### Drude plasma energy, Poisson's ratio and product of resistivity and mean free path for a set of crystals of two elements

For 10 crystals of two elements, the Drude plasma energy, Poisson's ratio and product of resistivity and mean free path were calculated with PBE, using VASP, and the results are collected in the following table.

```
crystal   structure  Drude plasma energy (eV)  Poisson's ratio  resistivity × mean free path (×10⁻¹⁶ Ω m²)
TaNb3         Fm-3m                      8.83            0.393                                         4.1
NbMo3         Fm-3m                      7.50            0.309                                         7.2
LaIn3    Cu3Au type                      5.63            0.265                                        12.2
PdPt3    Cu3Au type                      7.44            0.382                                         4.2
CoAu3    Cu3Au type                      6.20            0.440                                         9.4
YBi       rock salt                      2.43            0.265                                        59.7
YS        rock salt                      6.75            0.296                                        10.0
NiMo         P4/mmm                      6.73            0.330                                         5.5
CrW3          Fm-3m                      5.53            0.297                                         9.1
LaTe      rock salt                      4.80            0.328                                        13.9
```

In general, the product of resistivity and mean free path decreases as the Poisson's ratio increases, although the correspondence is not strict. One departure concerns CoAu3 and NiMo. With a Poisson's ratio of 0.440, CoAu3 exceeds NiMo (0.330), while its product of resistivity and mean free path, at 9.4 ×10⁻¹⁶ Ω m², is larger than that of NiMo, at 5.5 ×10⁻¹⁶ Ω m². The comparison of LaTe with YS likewise departs from the trend. Here LaTe exhibits the higher Poisson's ratio (0.328 versus 0.296), yet its product of resistivity and mean free path of 13.9 ×10⁻¹⁶ Ω m² is larger than the 10.0 ×10⁻¹⁶ Ω m² found for YS.